## Mean nearest-neighbour distance and work function of films that contain aluminium

For 16 films that contain aluminium, the mean nearest-neighbour distance and work function were computed at the r2SCAN+rVV10 level in the unnamed code and are listed here.

| crystal | crystal structure | film | mean nearest-neighbour distance (Å) | work function (eV) |
|---|---|---|---|---|
| Al6NiAg(010) | – | 12 Å, Ni at the surface | 2.5814 | 4.34 |
| Al4CoIr2(0001) | R-3m | 6.6 Å | 2.4680 | 4.49 |
| Al3Ni2(11-20) | P-3m1 | 8.0 Å | 2.3938 | 4.85 |
| Al6CoNi3Ru2(010) | Cmmm | 6.2 Å | 2.4525 | 4.97 |
| ScAl2GaP4(110) | P4/mmm | 7.7 Å | 2.4783 | 4.73 |
| Al5CoRu(100) | – | 9 Å, Ru at the surface | 2.4607 | 4.74 |
| Nb2Al3Cu(10-10) | P6_3/mmc | 13.3 Å | 2.5999 | 4.26 |
| AlCu3Sn2(10-10) | – | 11 Å, Al at the surface | 2.5159 | 4.35 |
| Ti3Al2Mo(10-10) | P-3m1 | 11.6 Å | 2.6682 | 4.05 |
| ThAl2(11-20) | P6/mmm | 11.0 Å | 2.7942 | 4.15 |
| AlNi(10-10) | R-3m | 5.5 Å | 2.3883 | 4.46 |
| Al3NiPt(11-20) | P3m1 | 8.3 Å | 2.4459 | 4.82 |
| Al6Co(100) | – | 9 Å, Al at the surface | 2.4484 | 4.21 |
| Al3Ag(010) | – | 12 Å, Ag at the surface | 2.7272 | 4.26 |
| Al5CoCu(100) | – | 9 Å, Cu at the surface | 2.4755 | 4.57 |
| Al6CoAg(010) | – | 12 Å, Co at the surface | 2.5742 | 4.35 |

Crystals with a larger mean nearest-neighbour distance mostly had a smaller work function, though not in every case. An exception to this was found in ScAl2GaP4(110) compared with Al6Co(100): 2.4783 Å against 2.4484 Å for the mean nearest-neighbour distance, which is larger for ScAl2GaP4(110), but 4.73 eV against 4.21 eV for the work function, which is larger for ScAl2GaP4(110). We split the table into the 5 crystals that contain nickel and the rest. Their mean work functions were 4.69 eV and 4.38 eV.